# Entropy at 298 K, Debye temperature and Young's modulus for a set of crystals that contain lead

Calculations with PBEsol, carried out in VASP 6.6.1, yielded the entropy at 298 K, Debye temperature and Young's modulus of the 12 crystals that contain lead shown in the table.

| crystal | structure | entropy at 298 K (J/(K·mol of atoms)) | elastic Debye temperature (K) | Young's modulus (GPa) |
|---|---|---|---|---|
| Sn3PbO8 | Immm | 20.1 | 446.23 | 193.57 |
| PbSb2O6 | P-31m | 22.1 | 351.30 | 119.79 |
| Mg4SiPb | P4/mmm | 32.0 | 325.54 | 76.84 |
| Mg8SiPb3 | Pm-3m | 35.1 | 266.96 | 65.07 |
| HgPb3F8 | Pm-3m | 36.1 | 218.34 | 61.87 |
| Mg8GePb3 | Pm-3m | 36.2 | 263.27 | 66.05 |
| Pd6SnPb | Fm-3m | 39.5 | 292.70 | 162.94 |
| MgPbSe2 | R-3m | 42.0 | 246.00 | 78.50 |
| CaPb | P4/mmm | 47.2 | 180.64 | 50.83 |
| PbBr2 | Pnma | 52.2 | 112.45 | 20.00 |
| NaPb3 | Cu3Au type | 54.7 | 130.70 | 35.98 |
| SnPb | P4/mmm | 60.2 | 120.83 | 31.93 |

Crystals with a higher Debye temperature tend to have a lower entropy at 298 K. One departure is seen for Pd6SnPb, whose Debye temperature of 292.70 K is higher than the 218.34 K of HgPb3F8, while its entropy at 298 K of 39.5 J/(K·mol of atoms) is higher than the 36.1 J/(K·mol of atoms) of HgPb3F8. Among the crystals listed, SnPb has the highest entropy at 298 K, at 60.2 J/(K·mol of atoms), and Sn3PbO8 the lowest, at 20.1 J/(K·mol of atoms).